### Table of volume per atom, formation energy and maximum zone-centre phonon frequency without LO shift: crystals of four elements

Calculations with MACE-MPA-0 in MACE 0.3.16 give the volume per atom, formation energy and maximum zone-centre phonon frequency without LO shift of the 17 crystals of four elements collected in the table. The column for mean atomic mass is included for comparison. It is fixed by the formula rather than obtained from the calculations.

```
crystal      structure  mean atomic mass (u)  volume per atom (Å³)  formation energy (eV/atom)  max. phonon at Γ, no LO shift (cm⁻¹)
ZrSiGeO6            P2                  32.0                 18.67                       -2.62                                   979
La2YSc3O9       P4/mmm                  43.0                 13.33                       -3.40                                   810
HfSi5Ge3C3        P3m1                  47.7                 15.00                        0.07                                   807
ZrSi3Ge2C2        P3m1                  43.1                 15.13                        0.00                                   777
CaHf2PbO6        I-42m                  70.0                 13.65                       -3.12                                   776
Sr2HfRuO6         C2/m                  55.1                 13.27                       -2.73                                   727
SrSc2NbO6          R32                  36.6                 13.08                       -3.05                                   723
Si4SnPbC4         Imm2                  48.6                 14.11                        0.18                                   717
Mg2ScAl3O8        R-3m                  21.6                 10.35                       -3.16                                   690
Hf2TiNbO8         Cmmm                  52.1                 12.19                       -3.28                                   683
ZnCdCu2O4         Pmm2                  46.1                 10.87                       -0.84                                   459
NiPtRu2Si4          Pm                  71.0                 13.79                       -0.63                                   404
PdIr3SiGe         Pmma                 130.6                 14.51                       -0.21                                   356
Hf3Ti3Al2Pt       Amm2                 103.1                 18.61                       -0.40                                   281
Mn2Fe3CoNi4       P4mm                  57.1                 11.47                       -0.02                                   253
MgZnGe2Sb4         I-4                  90.2                 30.82                       -0.01                                   246
CoNiPtRu          P4mm                 103.4                 12.93                        0.03                                   210
```

Of all the crystals listed, ZrSiGeO6 has the highest maximum zone-centre phonon frequency without LO shift (979 cm⁻¹) and CoNiPtRu the lowest (210 cm⁻¹). On the whole, the mean atomic mass is lower where the maximum zone-centre phonon frequency without LO shift is higher, though the tendency is not without exceptions.

Compare HfSi5Ge3C3 with Mg2ScAl3O8. The maximum zone-centre phonon frequency without LO shift of HfSi5Ge3C3 is 807 cm⁻¹, that of Mg2ScAl3O8 690 cm⁻¹, and yet the mean atomic mass of HfSi5Ge3C3 (47.7 u) is higher than that of Mg2ScAl3O8 (21.6 u). Averaged over the 3 crystals that contain nickel, the maximum zone-centre phonon frequency without LO shift is 289 cm⁻¹. Over the remaining crystals it is 645 cm⁻¹.